Surface energy and mean nearest-neighbour distance of films that contain fluorine

Here are the surface energy and mean nearest-neighbour distance for 8 films that contain fluorine. All values were calculated with SevenNet-l3i5, using SevenNet.

<table>
<tr><th>crystal</th><th>crystal structure</th><th>film</th><th>surface energy (J/m²)</th><th>mean nearest-neighbour distance (Å)</th></tr>
<tr><td>MgF2(001)</td><td>Pa-3</td><td>7.4 Å</td><td>0.70</td><td>1.96</td></tr>
<tr><td>NaMgF3(100)</td><td>Pnma</td><td>11.0 Å</td><td>0.61</td><td>2.03</td></tr>
<tr><td>CrCuF4(100)</td><td>Cmmm</td><td>6.8 Å</td><td>0.58</td><td>2.00</td></tr>
<tr><td>CaF2(010)</td><td>Pnma</td><td>7.1 Å</td><td>0.50</td><td>2.27</td></tr>
<tr><td>KNaF2(11-20)</td><td>R-3m</td><td>5.2 Å</td><td>0.46</td><td>2.38</td></tr>
<tr><td>YAgF4(11-20)</td><td>R-3m</td><td>7.9 Å</td><td>0.42</td><td>2.24</td></tr>
<tr><td>SrMgF4(010)</td><td>Cmc2_1</td><td>22.1 Å</td><td>0.39</td><td>2.07</td></tr>
<tr><td>Cs2YAgF6(110)</td><td>Fm-3m</td><td>10.0 Å</td><td>0.24</td><td>2.39</td></tr>
</table>

As a rule, a higher surface energy goes with a smaller mean nearest-neighbour distance in this table, with some exceptions. CaF2(010) and SrMgF4(010) go against this. The surface energy of CaF2(010) is higher (0.50 J/m² against 0.39 J/m²), but its mean nearest-neighbour distance is larger than that of SrMgF4(010) (2.27 Å against 2.07 Å). Taking the 3 crystals that contain magnesium on their own, their surface energy averages 0.57 J/m², against 0.44 J/m² for the rest.